Calculations with revPBE+D3(BJ) in CP2K supplied the band gap and electron affinity shown here for 7 films that contain phosphorus. Before the calculations, each structure was relaxed with PBEsol.

\begin{tabular}{lrrrr}
\hline
crystal & crystal structure & film & band gap (eV) & electron affinity (eV) \\
\hline
GaAlP2(010) & Pmc2\_1 & 6.7 Å & 1.85 & 3.6 \\
Ga3InAs2P2(010) & Cm & 8.0 Å & 1.22 & 3.8 \\
AlGaSbP(11-20) & R3m & 8.2 Å & 0.98 & 4.0 \\
AlP(110) & zinc blende & 3.9 Å & 2.32 & 3.8 \\
AlGaBP3(010) & Imm2 & 7.2 Å & 0.26 & 4.7 \\
AlIn4Sb2P3(010) & Cm & 6.4 Å & 0.55 & 4.4 \\
AlGa2In2P5(11-20) & R3m & 6.0 Å & 0.59 & 4.7 \\
\hline
\end{tabular}

Among all entries, AlP(110) shows the largest band gap (2.32 eV) and AlGaBP3(010) the smallest (0.26 eV). Sorting by band gap shows a tendency: the larger the band gap, the smaller the electron affinity, with some departures. AlP(110) and GaAlP2(010) run against this tendency: AlP(110) has the larger band gap of the two (2.32 eV against 1.85 eV), yet its electron affinity is larger (3.8 eV against 3.6 eV).